### A table of films with (100) faces with ionisation energy and mean nearest-neighbour distance

The table below has 12 films with (100) faces in it. The columns are ionisation energy and mean nearest-neighbour distance. None of it is measured. It all comes from PBE runs in the unnamed code.

```
crystal           crystal structure    film  ionisation energy (eV)  mean nearest-neighbour distance (Å)
Na4MgTe2Cl2(100)             I4/mmm  11.8 Å                     4.3                                2.764
SrCu2O3(100)                   Pmmn   4.0 Å                     4.5                                1.950
GaIn4Sb5(100)                 I-4m2   7.0 Å                     4.6                                2.819
Ga2InAs3(100)                  Imm2   6.1 Å                     5.0                                2.509
Ga3As2P(100)                   Imm2   6.0 Å                     5.1                                2.409
Mg5TeSe3S(100)                 Imm2   6.4 Å                     5.4                                2.532
ZnHg2TeS2(100)                 Imm2   6.4 Å                     5.6                                2.455
HfO2(100)                  P4_2/nmc  19.7 Å                     5.7                                2.056
Li3AgBrCl3(100)                I4mm  12.9 Å                     5.8                                2.479
AlGaO3(100)                    C2/m  11.9 Å                     7.1                                1.822
CdSO4(100)                   Pmn2_1  16.4 Å                     7.6                                1.621
AlGaTeO6(100)               P-42_1m   4.6 Å                     8.0                                1.822
```

For the mean nearest-neighbour distance, the two ends are GaIn4Sb5(100) at 2.819 Å and CdSO4(100) at 1.621 Å. Put the mean nearest-neighbour distance next to the ionisation energy. Mostly, when one goes up, the other goes down. But look at Mg5TeSe3S(100) and SrCu2O3(100). Mg5TeSe3S(100) has the larger mean nearest-neighbour distance, 2.532 Å against 1.950 Å. Yet its ionisation energy is higher: 5.4 eV against 4.5 eV. Same thing with Li3AgBrCl3(100) and Ga3As2P(100). Look at mean nearest-neighbour distance first. Li3AgBrCl3(100) is at 2.479 Å and Ga3As2P(100) is at 2.409 Å, so Li3AgBrCl3(100) has the larger mean nearest-neighbour distance. Now ionisation energy. Li3AgBrCl3(100) is at 5.8 eV and Ga3As2P(100) is at 5.1 eV. So the ionisation energy of Li3AgBrCl3(100) is higher.